The following table contains the formation energy, density and mean nearest-neighbour distance of 7 crystals of three elements. All values are calculated, using PET-MAD-S 1.6 in UPET.

```json
[
  {"crystal": "Ca2PF (P-3m1)", "formation energy (eV/atom)": -2.07, "density (g/cm³)": 2.4, "mean nearest-neighbour distance (Å)": 2.7959},
  {"crystal": "Na2TiCl6 (Fm-3m)", "formation energy (eV/atom)": -1.88, "density (g/cm³)": 2.3, "mean nearest-neighbour distance (Å)": 2.5720},
  {"crystal": "NbSe2F (Amm2)", "formation energy (eV/atom)": -1.25, "density (g/cm³)": 4.0, "mean nearest-neighbour distance (Å)": 2.2272},
  {"crystal": "AlGaS3 (C2/m)", "formation energy (eV/atom)": -1.03, "density (g/cm³)": 3.4, "mean nearest-neighbour distance (Å)": 2.2946},
  {"crystal": "ScInTe2 (R-3m)", "formation energy (eV/atom)": -1.02, "density (g/cm³)": 5.7, "mean nearest-neighbour distance (Å)": 3.0488},
  {"crystal": "TaSiGe (I4mm)", "formation energy (eV/atom)": -0.21, "density (g/cm³)": 10.3, "mean nearest-neighbour distance (Å)": 2.7061},
  {"crystal": "V6Bi3Sb (R3m)", "formation energy (eV/atom)": 0.05, "density (g/cm³)": 9.3, "mean nearest-neighbour distance (Å)": 2.6775}
]
```

The highest formation energy in the table belongs to V6Bi3Sb, at 0.05 eV/atom. The lowest belongs to Ca2PF, at -2.07 eV/atom. Crystals with a higher formation energy tend to have a higher density as well. Comparing Na2TiCl6 with Ca2PF gives a counterexample. The formation energy is higher for Na2TiCl6 (-1.88 eV/atom against -2.07 eV/atom), while the density is lower (2.3 g/cm³ against 2.4 g/cm³).